Computed values of minimum optical phonon frequency and lattice parameter a for crystals of space group R-3c that contain sulfur

The table lists the minimum optical phonon frequency and lattice parameter a of 6 crystals of space group R-3c that contain sulfur, as calculated with PBEsol in GPAW 26.7.0.

| crystal | min. optical phonon at Γ (cm⁻¹) | a (Å) |
|---|---|---|
| CdCS3 | -64.48 | 5.981 |
| Ga2S3 | 82.14 | 6.152 |
| ZrHgS3 | 23.12 | 6.597 |
| In2S3 | 62.33 | 6.566 |
| CaCS3 | -72.84 | 6.149 |
| YAlS3 | -112.49 | 6.635 |

The lattice parameter a ranges from 5.981 Å for CdCS3 to 6.635 Å for YAlS3. The lattice parameter a and the minimum optical phonon frequency show no clear relation in this table. Although the lattice parameter a of Ga2S3 (6.152 Å) is close to that of CaCS3 (6.149 Å), their minimum optical phonon frequency differs clearly: 82.14 cm⁻¹ against -72.84 cm⁻¹. Where the table gives a negative phonon frequency, the frequency is in fact imaginary. This means the structure cannot be regarded as stable in this form.